**Computed interlayer binding energy and layer spacing, sheets that contain sulfur**

I used MACE 0.3.16 with MACE-MPA-0+D3(BJ) to calculate the interlayer binding energy and layer spacing of the 9 sheets that contain sulfur in this table.

| crystal | form | binding energy of the two layers (J/m²) | layer spacing (Å) |
|---|---|---|---|
| SnS2 | turned 180°, S over a deeper S | 0.3915 | 5.64 |
| ZrS2 | parallel, S over a deeper S | 0.4284 | 5.75 |
| WS2 | turned 180°, S over W | 0.5950 | 6.11 |
| MoS2 | parallel, S over S | 0.3971 | 6.50 |
| WSeS | turned 180°, S over Se | 0.3442 | 6.79 |
| Ga2SeS | turned 180°, S over a hollow | 0.2929 | 7.89 |
| SiSnCS | turned 180°, Sn over S | 0.2041 | 8.36 |
| GaInSeS | turned 180°, Se over S | 0.1944 | 8.64 |
| BiSbTe2S | parallel, Te over Te | 0.2460 | 10.76 |

On the whole, the layer spacing is smaller where the interlayer binding energy is higher. WS2 and SnS2 go against this. WS2 has the higher interlayer binding energy of the two, 0.5950 J/m² compared with 0.3915 J/m², but its layer spacing, 6.11 Å, is larger than the 5.64 Å of SnS2.